**The work function and density of states near the Fermi level of films that contain aluminium from calculation**

Calculations with SIESTA 5.4.2 at the PBEsol level supply the work function and density of states near the Fermi level of the 8 films that contain aluminium assembled in the table. The geometries entering these calculations stem from an earlier relaxation with PBE.

| crystal | crystal structure | film | work function (eV) | DOS within 0.2 eV of the Fermi level (states/eV per atom) |
|---|---|---|---|---|
| AlRh(110) | CsCl type | 12.7 Å | 4.827 | 0.3 |
| Al2Cu(101) | I4/mcm | 7.6 Å | 4.337 | 0.4 |
| AlPt(001) | P2_13 | 4.9 Å | 4.667 | 0.4 |
| Al2NiPt(100) | Pmn2_1 | 8.3 Å | 4.666 | 0.4 |
| AlW2N(10-10) | P6_3/mmc | 12.3 Å | 4.279 | 0.5 |
| Ti2AlC(10-10) | P6_3/mmc | 10.6 Å | 3.257 | 0.7 |
| Zr2AlN(10-10) | P6_3/mmc | 8.5 Å | 3.393 | 0.7 |
| Mn2ZnAl(110) | P4/mmm | 7.7 Å | 4.183 | 0.9 |

The largest work function in the set belongs to AlRh(110) (4.827 eV), and the smallest to Ti2AlC(10-10) (3.257 eV). On the whole, the density of states near the Fermi level and the work function move in opposite directions: where the density of states near the Fermi level is higher, the work function is usually smaller. One pair that goes against it is Mn2ZnAl(110) and Ti2AlC(10-10). Although Mn2ZnAl(110) has the higher density of states near the Fermi level, 0.9 states/eV per atom compared with 0.7 states/eV per atom, its work function of 4.183 eV is larger than the 3.257 eV of Ti2AlC(10-10).